## Computed minimum direct gaps for crystals that contain zinc

Using PBEsol+D3 in GPAW, we computed the minimum direct gaps of 11 crystals that contain zinc. The table summarizes what came out. Structural relaxation was done separately, with PBE, ahead of the calculations reported here. The mean atomic mass follows from the formula, so it does not depend on the method used.

```
crystal	mean atomic mass (u)	minimum direct gap (eV)
ZnBeO2 (Pmn2_1)	26.60	2.19
MgZn2O3 (Cm)	33.84	1.30
Zn2Al2GaInO8 (Pm)	35.52	1.68
MgZn3O4 (Pmm2)	35.56	1.07
CaZn3O4 (Amm2)	37.53	1.14
Zn2GeSnN4 (Pc)	47.27	0.65
ZnS (P6_3mc)	48.72	1.91
MgZn2HgS4 (P3m1)	60.49	0.82
ZnSe (zinc blende)	72.18	1.06
Zn2CdTeS2 (Imm2)	72.48	0.53
CaZn3Te4 (Amm2)	93.33	1.05
```

The table shows an inverse tendency between mean atomic mass and minimum direct gap. A higher mean atomic mass mostly comes with a smaller minimum direct gap. ZnS and MgZn3O4 go against this tendency. The mean atomic mass of ZnS (48.72 u) is higher than that of MgZn3O4 (35.56 u), yet its minimum direct gap (1.91 eV) is larger than the minimum direct gap of MgZn3O4 (1.07 eV).